**Calculated distance to the site's neighbours and maximum gap near the Fermi level for chlorine-doped crystals**

The table lists distance to the site's neighbours and maximum gap near the Fermi level for 17 chlorine-doped crystals, all calculated with PBE+D3(BJ) in VASP.

```json
[
  {"crystal": "Bi3Te2Se", "crystal structure": "P3m1", "defect": "Cl-doped, cell of 36 atoms", "mean distance to neighbours (Å)": 2.99, "max. gap near the Fermi level (eV)": 0.254},
  {"crystal": "Sb4Se3S3", "crystal structure": "Pm", "defect": "Cl-doped, cell of 40 atoms", "mean distance to neighbours (Å)": 2.87, "max. gap near the Fermi level (eV)": 0.845},
  {"crystal": "Sn4Se5S3", "crystal structure": "Cm", "defect": "Cl-doped, cell of 24 atoms", "mean distance to neighbours (Å)": 2.79, "max. gap near the Fermi level (eV)": 0.417},
  {"crystal": "ZrSnSeS3", "crystal structure": "P3m1", "defect": "Cl-doped, cell of 24 atoms", "mean distance to neighbours (Å)": 2.76, "max. gap near the Fermi level (eV)": 0.653},
  {"crystal": "GaInSeS", "crystal structure": "Cm", "defect": "Cl-doped, cell of 36 atoms", "mean distance to neighbours (Å)": 2.76, "max. gap near the Fermi level (eV)": 0.735},
  {"crystal": "Se", "crystal structure": "P3_121", "defect": "Cl-doped, +3% biaxial strain in the (0001) plane, cell of 27 atoms", "mean distance to neighbours (Å)": 2.76, "max. gap near the Fermi level (eV)": 0.359},
  {"crystal": "SnS2", "crystal structure": "P6_3mc", "defect": "Cl-doped, cell of 24 atoms", "mean distance to neighbours (Å)": 2.75, "max. gap near the Fermi level (eV)": 1.017},
  {"crystal": "In4TeSe2S", "crystal structure": "P3m1", "defect": "Cl-doped, cell of 32 atoms", "mean distance to neighbours (Å)": 2.75, "max. gap near the Fermi level (eV)": 0.225},
  {"crystal": "ZrSe2", "crystal structure": "CdI2 type", "defect": "Cl-doped, +0.75% biaxial strain in the (0001) plane, cell of 27 atoms", "mean distance to neighbours (Å)": 2.72, "max. gap near the Fermi level (eV)": 0.297},
  {"crystal": "SbBr3", "crystal structure": "C2/m", "defect": "Cl-doped, cell of 32 atoms", "mean distance to neighbours (Å)": 2.70, "max. gap near the Fermi level (eV)": 2.203},
  {"crystal": "ZrSnO4", "crystal structure": "P-3m1", "defect": "Cl-doped, cell of 24 atoms", "mean distance to neighbours (Å)": 2.69, "max. gap near the Fermi level (eV)": 1.899},
  {"crystal": "HfSnSe4", "crystal structure": "P-3m1", "defect": "Cl-doped, cell of 24 atoms", "mean distance to neighbours (Å)": 2.68, "max. gap near the Fermi level (eV)": 0.375},
  {"crystal": "Al4Se3S", "crystal structure": "P3m1", "defect": "Cl-doped, cell of 32 atoms", "mean distance to neighbours (Å)": 2.61, "max. gap near the Fermi level (eV)": 0.546},
  {"crystal": "WMoSe4", "crystal structure": "P-6m2", "defect": "Cl-doped, −1.6% biaxial strain in the (0001) plane, cell of 24 atoms", "mean distance to neighbours (Å)": 2.49, "max. gap near the Fermi level (eV)": 0.594},
  {"crystal": "W2Se3S", "crystal structure": "P3m1", "defect": "Cl-doped, cell of 24 atoms", "mean distance to neighbours (Å)": 2.48, "max. gap near the Fermi level (eV)": 0.634},
  {"crystal": "W3MoSe4S4", "crystal structure": "P-6m2", "defect": "Cl-doped, cell of 36 atoms", "mean distance to neighbours (Å)": 2.48, "max. gap near the Fermi level (eV)": 0.488},
  {"crystal": "PtO2", "crystal structure": "CdI2 type", "defect": "Cl-doped, cell of 27 atoms", "mean distance to neighbours (Å)": 2.36, "max. gap near the Fermi level (eV)": 0.820}
]
```

Range of maximum gap near the Fermi level: from 0.225 eV for Cl-doped In4TeSe2S up to 2.203 eV for Cl-doped SbBr3. In this table the maximum gap near the Fermi level and the distance to the site's neighbours show no clear relation. Mean maximum gap near the Fermi level: 0.494 eV for the 13 crystals that contain selenium, 1.485 eV for the rest.